### Table of lattice parameter a, band gap and density for crystals of space group R-3m that contain sulfur

For 9 crystals of space group R-3m that contain sulfur, the lattice parameter a, band gap and density were calculated with SCAN in VASP and collected in the table below. Unlike the other columns, the mean atomic mass came directly from the formula of each crystal.

```
crystal,a (Å),band gap (eV),mean atomic mass (u),density (g/cm³)
Sc2GeS,3.7584,0.00,48.65,4.186
Sc2SeS,3.7617,0.00,50.24,4.384
InAgS2,3.7800,0.31,71.70,6.015
NaYS2,3.9663,2.71,44.00,3.263
RbBiS2,4.1525,1.55,89.64,5.183
Pb8TeSeS6,4.2676,0.62,128.53,7.755
Sn2TeS,4.3001,0.00,99.27,5.902
Pb2TeS,4.3983,0.75,143.51,7.926
Ni3Pb2S2,5.6134,0.00,93.51,8.841
```

Where the lattice parameter a was larger, the density was mostly higher too. Not every pair followed it. NaYS2 had a larger lattice parameter a than Sc2SeS (3.9663 Å against 3.7617 Å), but a density of 3.263 g/cm³, which was lower than the 4.384 g/cm³ of Sc2SeS. Likewise, RbBiS2 had a larger lattice parameter a than InAgS2, 4.1525 Å compared with 3.7800 Å. Its density, at 5.183 g/cm³, was nevertheless lower than the 6.015 g/cm³ recorded for InAgS2. Averaged over the 3 crystals that contain lead, the lattice parameter a was 4.7598 Å. For the remaining crystals the mean was 3.9532 Å. The largest lattice parameter a in the table belonged to Ni3Pb2S2 (5.6134 Å), the smallest to Sc2GeS (3.7584 Å).